**The volume per atom, elastic constant C12 and elastic constant C11 of crystals that contain silicon**

Here the calculated volume per atom, elastic constant C12 and elastic constant C11 are shown for 17 crystals that contain silicon. The values come from MACE-MPA-0 calculations carried out in MACE 0.3.16.

| crystal | structure | volume per atom (Å³) | C12 (GPa) | C11 (GPa) |
|---|---|---|---|---|
| SnSiO4 | F-43m | 22.9 | 93 | 117 |
| Si6Ge5Sn | P3m1 | 22.7 | 46 | 131 |
| Si5Ge9 | R3m | 22.2 | 47 | 142 |
| ZnSiS3 | R3c | 17.4 | 72 | 119 |
| Si3GeC | R3m | 16.7 | 58 | 135 |
| Pd6SiGeSn | P-6 | 15.9 | 116 | 190 |
| Ti3W2Si3 | P6_3/mcm | 15.3 | 137 | 388 |
| Pd8SiGe3 | P-6m2 | 15.2 | 219 | 166 |
| HfSi4Ge2C3 | I-4m2 | 15.1 | 61 | 162 |
| HfTaSiC | R3m | 14.7 | 125 | 290 |
| Co2PdRuSi8 | P4/mmm | 14.2 | 132 | 210 |
| Ta2VSiC2 | I4mm | 13.1 | 193 | 390 |
| Ni7Si2Ge2 | P3m1 | 12.1 | 181 | 271 |
| ZrSi4C5 | R3m | 11.7 | 124 | 319 |
| FeSi | P2_13 | 10.7 | 98 | 360 |
| ZrSiO4 | P-42_1m | 10.5 | 149 | 280 |
| Si3N4 | I-43d | 9.8 | 197 | 383 |

As a general tendency, the volume per atom and the elastic constant C11 move in opposite directions: crystals whose volume per atom is larger usually have a lower elastic constant C11. Ni7Si2Ge2 and Ti3W2Si3 are one counterexample. The volume per atom of Ti3W2Si3 (15.3 Å³) is larger than that of Ni7Si2Ge2 (12.1 Å³), but the elastic constant C11 of Ti3W2Si3 (388 GPa) is higher than that of Ni7Si2Ge2 (271 GPa). Although Ti3W2Si3 and HfSi4Ge2C3 are close in volume per atom (15.3 Å³ and 15.1 Å³), their elastic constant C11 is clearly not the same, at 388 GPa for Ti3W2Si3 and 162 GPa for HfSi4Ge2C3. Of the crystals in the table, Ta2VSiC2 has the highest elastic constant C11, at 390 GPa, and SnSiO4 has the lowest, at 117 GPa.